### Lattice parameter a, c-axis lattice thermal conductivity at 300 K and minimum direct gap in crystals of space group I-4

For 6 crystals of space group I-4, we calculated the lattice parameter a, c-axis lattice thermal conductivity at 300 K and minimum direct gap with PBEsol, using GPAW. The results are collected in the table that follows. Unlike the other columns, the mean atomic mass requires no calculation of the crystal. The formula alone fixes it.

```
crystal   a (Å)  mean atomic mass (u)  c-axis lattice thermal conductivity at 300 K (W/(m K))  minimum direct gap (eV)
ZnAgPS4  5.6706                    47                                                    2.46                     2.31
LiZnPS4  5.7430                    33                                                    4.31                     2.97
AlPS4    5.5356                    31                                                    6.57                     2.44
BAsO4    4.5125                    25                                                   32.58                     4.87
BPO4     4.3749                    18                                                   44.17                     7.51
BNO4     4.0052                    15                                                   75.14                     6.63
```

The crystal that ranks first by c-axis lattice thermal conductivity at 300 K ranks last by mean atomic mass, and so on through the whole table. Along BNO4 75.14 W/(m K), BPO4 44.17 W/(m K), BAsO4 32.58 W/(m K), which differ only in one element taken from successive rows of the same group, the c-axis lattice thermal conductivity at 300 K decreases throughout. The highest c-axis lattice thermal conductivity at 300 K belongs to BNO4 (75.14 W/(m K)), while ZnAgPS4 has the lowest (2.46 W/(m K)).